For 8 crystals of four elements, the formation energy and band gap on the k-point mesh were calculated with PBE+U using VASP 6.6.1. The results are given in the table. Zero stands for any gap under 0.1 eV.

\begin{tabular}{lrrr}
\hline
crystal & structure & formation energy (eV/atom) & gap on the k-point mesh (eV) \\
\hline
Sr6Y2V4O15 & C2 & -3.03 & 1.52 \\
Eu3Zn4Co5Ni3 & P6\_3mc & -0.04 & 0.00 \\
NaEuHf2F11 & I4/m & -4.02 & 3.19 \\
Cr2SeO4F2 & C2/c & -1.86 & 1.24 \\
NaVB2O6 & Pmn2\_1 & -2.58 & 2.34 \\
Mg2CrP2O9 & Iba2 & -2.73 & 0.91 \\
Cr2CdP2O10 & Fddd & -2.28 & 0.00 \\
BaNaCoF6 & Cc & -3.10 & 2.18 \\
\hline
\end{tabular}

Among the listed crystals, the formation energy is highest for Eu3Zn4Co5Ni3 (−0.04 eV/atom) and lowest for NaEuHf2F11 (−4.02 eV/atom). Crystals with a higher formation energy tend to have a smaller band gap on the k-point mesh, although not without exception. One deviation concerns NaVB2O6 and Sr6Y2V4O15: with −2.58 eV/atom against −3.03 eV/atom, NaVB2O6 has the higher formation energy, yet its band gap on the k-point mesh, 2.34 eV, is larger than the 1.52 eV of Sr6Y2V4O15.